**Calculated band gap and ionisation energy of films that contain nitrogen**

Below, the band gap and ionisation energy are listed for 7 films that contain nitrogen. These values were obtained from calculations with r2SCAN+D3(BJ) in GPAW. Before these calculations, the structures were relaxed with PBEsol.

<table>
<tr><th>crystal</th><th>crystal structure</th><th>film</th><th>band gap (eV)</th><th>ionisation energy (eV)</th></tr>
<tr><td>Si3N4(0001)</td><td>P6_3/m</td><td>5.8 Å</td><td>2.842</td><td>6.415</td></tr>
<tr><td>Ga3InN4(010)</td><td>Cm</td><td>8.2 Å</td><td>1.550</td><td>5.816</td></tr>
<tr><td>AlGaInN3(100)</td><td>P2_1</td><td>9.8 Å</td><td>1.786</td><td>5.616</td></tr>
<tr><td>InAlN2(110)</td><td>I-42d</td><td>10.0 Å</td><td>1.387</td><td>5.512</td></tr>
<tr><td>InN(110)</td><td>zinc blende</td><td>7.1 Å</td><td>0.816</td><td>5.469</td></tr>
<tr><td>GaInAsN(11-20)</td><td>P3m1</td><td>7.2 Å</td><td>0.354</td><td>4.799</td></tr>
<tr><td>Li3N(10-10)</td><td>P6/mmm</td><td>12.5 Å</td><td>1.202</td><td>2.841</td></tr>
</table>

Of all crystals listed, Si3N4(0001) has the largest band gap, at 2.842 eV, and GaInAsN(11-20) the smallest, at 0.354 eV. A tendency can be seen for the ionisation energy to be higher where the band gap is larger. An exception is seen with AlGaInN3(100) and Ga3InN4(010): AlGaInN3(100) has the larger band gap (1.786 eV against 1.550 eV), yet its ionisation energy (5.616 eV) is lower than that of Ga3InN4(010) (5.816 eV).